## Crystals that contain titanium: volume per atom, heat capacity at 300 K, Poisson's ratio and Young's modulus

This table holds 15 crystals that contain titanium. Each row gives the volume per atom, heat capacity at 300 K, Poisson's ratio and Young's modulus, calculated with PBEsol in VASP.

| crystal | structure | volume per atom (Å³) | isobaric heat capacity at 300 K (J/(K·mol of atoms)) | Poisson's ratio | Young's modulus (GPa) |
|---|---|---|---|---|---|
| LuTiH4 | P4/mmm | 8.5 | 10.1 | 0.286 | 153.0 |
| Ti2NbB6 | R-3m | 8.6 | 15.2 | 0.151 | 584.6 |
| TiAl2B6 | R-3m | 8.4 | 15.9 | 0.220 | 359.0 |
| ZrTi3C4 | Pm-3m | 10.7 | 18.0 | 0.212 | 435.7 |
| HfTi2C3 | I4/mmm | 10.8 | 18.1 | 0.210 | 445.8 |
| ZrTi2C3 | I4/mmm | 11.0 | 18.2 | 0.213 | 425.9 |
| Ti2TaC2N | P-3m1 | 10.1 | 18.3 | 0.212 | 517.3 |
| TiNiGe | half-Heusler | 14.6 | 22.8 | 0.263 | 228.3 |
| TiAl | I4_1/amd | 16.0 | 22.8 | 0.298 | 143.2 |
| TiPdGe | half-Heusler | 17.0 | 23.3 | 0.337 | 146.3 |
| TiAlCuPt | F-43m | 14.1 | 24.0 | 0.384 | 124.8 |
| TiMo | Cmmm | 15.4 | 24.3 | 0.388 | 127.3 |
| TiTaW2 | Pmmm | 16.1 | 24.6 | 0.368 | 187.0 |
| Ti3Sb | Pm-3n | 17.1 | 24.9 | 0.399 | 78.6 |
| Sc7Ti | P-6m2 | 22.6 | 25.0 | 0.258 | 90.6 |

The volume per atom and the heat capacity at 300 K tend to rise together. A larger volume per atom usually goes with a higher heat capacity at 300 K. An exception is TiAl against TiAlCuPt: TiAl has the larger volume per atom of the two (16.0 Å³ against 14.1 Å³), yet its heat capacity at 300 K of 22.8 J/(K·mol of atoms) is lower than that of TiAlCuPt (24.0 J/(K·mol of atoms)).